Maximum shift of a host atom and outward shift of the neighbours of point defects in crystals that contain arsenic

Each row gives the calculated maximum shift of a host atom and outward shift of the neighbours of one of 14 point defects in crystals that contain arsenic (PET-OMat-S, UPET).

```
crystal,crystal structure,defect,max. shift of a host atom (Å),mean outward shift of neighbours (Å)
FeAs2,Pnnm,"Fe-on-As antisite, cell of 24 atoms",0.104,0.013
Ga2SbAs,Pmm2,"Sb-on-As antisite (site 2 of 2), cell of 24 atoms",0.132,0.122
Al3Ga3SbAs5,P3m1,"As vacancy (site 1 of 5), cell of 35 atoms",1.104,-0.435
Ga5InAs4P2,P3m1,"Ga vacancy (site 3 of 5), cell of 35 atoms",2.204,-0.590
Al2Ga2Sb3As,R3m,"Sb vacancy (site 3 of 3), cell of 31 atoms",0.720,-0.202
Al2AsP,P-4m2,"As-on-Al antisite, cell of 32 atoms",0.166,0.131
Al2Ga2AsN3,P3m1,"Ga-on-As antisite, cell of 32 atoms",0.130,-0.022
Al6Sb5As,Pm,"Sb vacancy (site 4 of 5), cell of 23 atoms",0.765,-0.202
CoAuAs2,P-3m1,"As vacancy, cell of 35 atoms",0.238,0.111
Al2SbAs,P-4m2,"Al vacancy (next to 2 As and 2 Sb), cell of 31 atoms",0.205,-0.197
AlGaSbAs,Pm,"Al vacancy (site 2 of 4), cell of 31 atoms",0.360,-0.240
GaInAs2,Cm,"As vacancy (site 3 of 6), cell of 23 atoms",0.513,-0.014
Al2In3As3P2,R3m,"Al-on-P antisite (site 2 of 2), cell of 30 atoms",0.227,0.113
GaAs,zinc blende,"As-on-Ga antisite, cell of 32 atoms",0.119,0.119
```

- At the extremes of outward shift of the neighbours stand the As-on-Al antisite in Al2AsP with 0.131 Å and the Ga vacancy in Ga5InAs4P2 with -0.590 Å.
- Broadly, outward shift of the neighbours and maximum shift of a host atom run opposite, so a larger outward shift of the neighbours usually means a smaller maximum shift of a host atom.
- The As-on-Al antisite in Al2AsP goes against this: its outward shift of the neighbours is larger than that of the Fe-on-As antisite in FeAs2 (0.131 Å against 0.013 Å), yet its maximum shift of a host atom is larger (0.166 Å against 0.104 Å).
- The same holds for the Al-on-P antisite in Al2In3As3P2 relative to the Ga-on-As antisite in Al2Ga2AsN3: with 0.113 Å against -0.022 Å, the Al-on-P antisite in Al2In3As3P2 has the larger outward shift of the neighbours, and its maximum shift of a host atom is nevertheless larger, at 0.227 Å against 0.130 Å.